### Crystals of space group P-1 that contain nitrogen: calculated lattice parameter a, effective electron mass and effective hole mass

Calculated values of lattice parameter a, effective electron mass and effective hole mass are reported here for 7 crystals of space group P-1 that contain nitrogen. They were obtained with VASP at the PBE level.

| crystal | a (Å) | electron mass (mₑ) | hole mass (mₑ) |
|---|---|---|---|
| Sc2Al3GaN6 | 5.225 | 0.317 | 0.4 |
| Sc2AlGaN4 | 5.341 | 0.405 | 0.4 |
| YSc4Al4InN10 | 5.427 | 0.437 | 0.4 |
| Sc8AlGaN10 | 5.449 | 0.291 | 0.4 |
| Sc8AlInN10 | 5.499 | 0.329 | 0.5 |
| Sc8GaInN10 | 5.518 | 0.355 | 0.5 |
| Rb3AgAu2C6N6 | 7.999 | 0.812 | 2.1 |

Across the table, the lattice parameter a is largest for Rb3AgAu2C6N6 (7.999 Å) and smallest for Sc2Al3GaN6 (5.225 Å). In most cases, a crystal whose lattice parameter a is larger also has an effective hole mass that is larger. The mean lattice parameter a is 5.383 Å for the 4 crystals that contain gallium and 6.308 Å for those that do not.